### Crystals with the half-Heusler structure compared by band gaps

r2SCANh calculations in VASP gave the band gaps listed here for 9 crystals with the half-Heusler structure. Each structure was first relaxed with PBEsol. No calculation is needed for the mean atomic mass: the formula gives it.

```
crystal	band gap (eV)	mean atomic mass (u)
TiPtPb	1.32	150
HfCoBi	1.50	149
TiPtSn	1.53	121
TiCoBi	1.41	105
TiPtGe	1.73	105
TiPtSi	1.73	90
ZrNiSn	0.90	90
LiCdAs	0.96	65
LiZnAs	1.82	49
```

Sorting by band gap gives no clear order in mean atomic mass. The largest band gap belongs to LiZnAs (1.82 eV), the smallest to ZrNiSn (0.90 eV).